Band gaps calculated for crystals of space group Cc

The following table reports calculated band gaps for 10 crystals of space group Cc, obtained with r2SCAN in GPAW. The mean atomic mass listed in the table is not a calculated quantity but follows directly from the chemical formula.

| crystal | band gap (eV) | mean atomic mass (u) |
|---|---|---|
| AlGa2Sb3 | 0.9 | 88.62 |
| ZnSnSbP | 0.5 | 84.21 |
| SnSeS | 1.9 | 76.58 |
| Al2Se3 | 2.5 | 58.18 |
| WSnO5 | 1.9 | 54.65 |
| TiSeS | 1.4 | 52.97 |
| TiGeN2O | 3.0 | 32.90 |
| YMg2NbO6 | 3.9 | 32.64 |
| Na4SnO3 | 2.1 | 32.33 |
| TiSiO4 | 4.6 | 23.32 |

The mean atomic mass and the band gap are inversely correlated: where the mean atomic mass is higher, the band gap is usually smaller. This trend is not without exceptions. Al2Se3 has a higher mean atomic mass than TiSeS (58.18 u against 52.97 u), yet its band gap is larger (2.5 eV against 1.4 eV).